### A table of volume per atom, minimum direct gap and formation energy for crystals that contain boron

The table below collects the volume per atom, minimum direct gap and formation energy for 9 crystals that contain boron, computed with PBE in GPAW 26.7.0.

```
crystal    structure  volume per atom (Å³)  minimum direct gap (eV)  formation energy (eV/atom)
BaBPF10        P-62m                15.568                    7.228                      −3.027
NbBO4       I4_1/amd                 9.027                    2.667                      −2.566
ZrCdB2O6         R-3                11.261                    4.323                      −2.474
BAsO4            I-4                12.003                    4.764                      −1.629
AlBN2            R3m                 8.369                    3.971                      −0.872
Al2In2BP5         Cm                20.663                    0.883                      −0.288
AlGaBP3         P3m1                17.967                    0.956                      −0.243
GaBAs2           R3m                18.800                    0.147                       0.050
B4Sb2AsP        P3m1                15.488                    0.612                       0.192
```

If we look down the formation energy column, B4Sb2AsP has the highest formation energy, 0.192 eV/atom, while BaBPF10 has the lowest formation energy, −3.027 eV/atom. Most of the time, the crystal with the larger minimum direct gap is the one with the lower formation energy. Take BAsO4 and NbBO4, though. The minimum direct gap of BAsO4 is larger, 4.764 eV to 2.667 eV, but its formation energy, at −1.629 eV/atom, is higher than the −2.566 eV/atom of NbBO4. Averaging the formation energy over the 3 crystals that contain oxygen gives −2.223 eV/atom. Over the others it gives −0.698 eV/atom.